The table below lists 16 point defects in crystals that contain zinc. For each crystal it gives the maximum atomic spin moment and maximum gap near the Fermi level. All values were calculated with PBEsol in the unnamed code.

```
crystal     crystal structure                               defect  max. spin moment of an atom (μB)  max. gap near the Fermi level (eV)
MnZnAl4Te8                 C2    Li interstitial, cell of 29 atoms                               3.9                                0.42
ZnSe2O5                  Pbcn         Se vacancy, cell of 31 atoms                               1.0                                3.05
MgZnSi2O6                  R3                              7.14% V                               0.8                                2.37
ZnSe                 wurtzite           Pt-doped, cell of 36 atoms                               0.7                                0.39
ZnF2                     Pbcn                               25% Cu                               0.7                                1.66
ZnMoO4                   P2/c           Cu-doped, cell of 24 atoms                               0.6                                1.02
ZnSiN2                 Pna2_1           Cu-doped, cell of 32 atoms                               0.5                                2.65
ZnSiO3                   Imm2                              16.7% N                               0.5                                1.79
MgZnGe2O6                  R3           Ag-doped, cell of 40 atoms                               0.4                                1.78
ZnI2                        –     S-doped, sheet, cell of 36 atoms                               0.4                                2.23
ZnAl2O4                spinel           Se-doped, cell of 56 atoms                               0.3                                2.80
Zn2CuAs2O8                P-1           Ge-doped, cell of 26 atoms                               0.3                                1.11
MgZnO2                    R3m         Zn vacancy, cell of 27 atoms                               0.3                                1.98
ZnGeO3                    R-3  Zn-on-Ge antisite, cell of 40 atoms                               0.2                                2.11
InGaZnO4                  R3m           Na-doped, cell of 49 atoms                               0.1                                1.47
Cu2ZnSnS4              Pmn2_1           Cl-doped, cell of 32 atoms                               0.1                                0.63
```

Let us start with the maximum gap near the Fermi level. The Se vacancy in ZnSe2O5 has the largest maximum gap near the Fermi level in the table, at 3.05 eV. Pt-doped ZnSe has the smallest, at 0.39 eV. Does the maximum atomic spin moment depend on the maximum gap near the Fermi level here? The table gives no clear sign of it.